**Calculated density of states near the Fermi level and maximum atomic spin moment for crystals that contain vanadium**

The table lists the density of states near the Fermi level and maximum atomic spin moment of 6 crystals that contain vanadium, calculated with TPSS in VASP 6.6.1. Before the present calculations, each structure was relaxed with PBE+D3(BJ). The mean atomic mass is computed from the formula and is not an output of the calculations.

```
crystal           DOS within 0.2 eV of the Fermi level (states/eV per atom)  max. spin moment of an atom (μB)  mean atomic mass (u)
VWSeS3 (P3m1)                                                          0.21                             0.770                 68.32
VSe2 (P6_3/mmc)                                                        0.31                             0.873                 69.63
NbVO4 (P-6m2)                                                          0.52                             0.646                 34.64
NbVSe4 (P-6m2)                                                         0.56                             0.950                 76.62
VSe2 (CdI2 type)                                                       0.52                             0.688                 69.63
VWSe2S2 (P-6m2)                                                        0.20                             0.825                 76.14
```

Across the table, NbVSe4 is at the top end of the maximum atomic spin moment range with 0.950 μB, and NbVO4 is at the bottom end with 0.646 μB. The maximum atomic spin moment mostly increases along with the mean atomic mass, with some exceptions. One exception is VSe2 (CdI2 type) compared with VWSeS3. Its mean atomic mass of 69.63 u exceeds the 68.32 u of VWSeS3, while its maximum atomic spin moment of 0.688 μB is smaller than the 0.770 μB of VWSeS3.